Crystals of space group I4_1/a: volume per atom and density

Calculations with MACE-MPA-0 in MACE 0.3.16 gave the volume per atom and density of the 12 crystals of space group I4_1/a in this table. The mean atomic mass needs no calculation of the crystal. The formula gives it.

| crystal | mean atomic mass (u) | volume per atom (Å³) | density (g/cm³) |
|---|---|---|---|
| ZnAu2O4 | 74.76 | 12.6 | 9.84 |
| LuBiO4 | 74.66 | 13.0 | 9.56 |
| NbBiO4 | 60.98 | 13.8 | 7.35 |
| HfNbO4 | 55.90 | 11.2 | 8.30 |
| BaMoO4 | 49.55 | 17.6 | 4.68 |
| HfTiO4 | 48.39 | 10.9 | 7.39 |
| ScTaO4 | 48.32 | 11.2 | 7.14 |
| GeSnO4 | 42.56 | 10.7 | 6.59 |
| SrMoO4 | 41.26 | 15.4 | 4.44 |
| ZrGeO4 | 37.98 | 10.9 | 5.80 |
| ZnNi2O4 | 35.25 | 10.2 | 5.73 |
| ScVO4 | 26.65 | 10.9 | 4.07 |

The highest density belongs to ZnAu2O4, at 9.84 g/cm³, and the lowest density to ScVO4, at 4.07 g/cm³. Crystals with a higher mean atomic mass mostly have a higher density. An exception: BaMoO4 has a higher mean atomic mass than GeSnO4 (49.55 u against 42.56 u), and still its density of 4.68 g/cm³ is lower than that of GeSnO4, 6.59 g/cm³. Compare the volumes per atom: 17.6 Å³ for BaMoO4, 10.7 Å³ for GeSnO4. The extra room taken by each atom explains why BaMoO4 is less dense despite its heavier atoms.